Crystals of three elements and their calculated effective electron mass and band gap

For 8 crystals of three elements, the effective electron mass and band gap given in the table were obtained from LDA calculations performed with SIESTA. All calculations were carried out on structures that had been relaxed beforehand using r2SCAN.

```
crystal          structure  electron mass (mₑ)  band gap (eV)
Na3LiO2              Pn-3m               0.367            2.5
SrGa2Se4              Cccm               0.332            1.9
Mg6CdO7             I4/mmm               0.413            1.5
K6Si2O7             P2_1/c               0.468            3.5
ZrHf3O8              P-42m               0.823            4.3
NaBiO2                R-3m               0.328            0.9
PbZrO3    cubic perovskite               0.268            2.2
CaZrO3    cubic perovskite               0.492            3.1
```

A larger band gap is mostly found in crystals whose effective electron mass is also larger. This trend does not hold for every pair, however. Of Mg6CdO7 and PbZrO3, Mg6CdO7 has the larger effective electron mass (0.413 mₑ against 0.268 mₑ), yet its band gap (1.5 eV) is smaller than that of PbZrO3 (2.2 eV). The largest band gap in the table is found for ZrHf3O8, at 4.3 eV, and the smallest for NaBiO2, at 0.9 eV. A mean band gap of 3.2 eV is found for the 3 crystals that contain zirconium, against 2.1 eV for the remaining crystals. The band gaps obtained with LDA are, as a rule, smaller than those found by measurement.